**Calculated effective electron mass and minimum direct gap of crystals of three elements**

The values in the table come from mBJ calculations in VASP and give the effective electron mass and minimum direct gap of 18 crystals of three elements. The calculations start from crystal structures relaxed with r2SCAN. Unlike the other values, the mean atomic mass follows from the formula and requires no calculation.

\begin{tabular}{lrrr}
\hline
crystal & electron mass (mₑ) & minimum direct gap (eV) & mean atomic mass (u) \\
\hline
CsZnCl3 (cubic perovskite) & 0.34 & 3.9 & 61 \\
Si7GeC8 (F-43m) & 0.33 & 2.4 & 23 \\
AlBiO3 (R3m) & 0.36 & 4.0 & 57 \\
Li3PO4 (Pnma) & 0.74 & 9.0 & 14 \\
Si7PbC8 (F-43m) & 0.43 & 2.2 & 31 \\
ScInN2 (C2/m) & 0.56 & 2.3 & 47 \\
Hf3Si3N8 (R3) & 0.96 & 3.9 & 52 \\
Ga3As2P (Cmc2\_1) & 0.19 & 1.8 & 65 \\
YAlO3 (Imma) & 0.89 & 5.6 & 33 \\
In2AsP (Pm) & 0.08 & 1.0 & 84 \\
AlIn2N3 (Immm) & 0.19 & 2.5 & 50 \\
SnC3O8 (C2) & 0.88 & 4.8 & 24 \\
GaAsS4 (I-4) & 1.04 & 3.0 & 45 \\
CsSrCl3 (cubic perovskite) & 0.79 & 7.5 & 65 \\
Ga5InN6 (R3) & 0.22 & 2.5 & 46 \\
Ag2CO3 (P6\_3/mmc) & 0.61 & 2.7 & 46 \\
GeS2O6 (P2\_1/c) & 0.68 & 5.2 & 26 \\
Zr2Pb3O7 (I4/mmm) & 0.50 & 3.1 & 76 \\
\hline
\end{tabular}

The minimum direct gap ranges from 1.0 eV for In2AsP to 9.0 eV for Li3PO4. The table shows a general tendency for the effective electron mass to increase along with the minimum direct gap, although not in every case. The tendency does not hold for GeS2O6 and GaAsS4. With 5.2 eV against 3.0 eV, GeS2O6 has the larger minimum direct gap, yet its effective electron mass is smaller: 0.68 mₑ against 1.04 mₑ. Of the crystals in the table, 3 contain arsenic. Their mean minimum direct gap is 1.9 eV, that of the others 4.1 eV.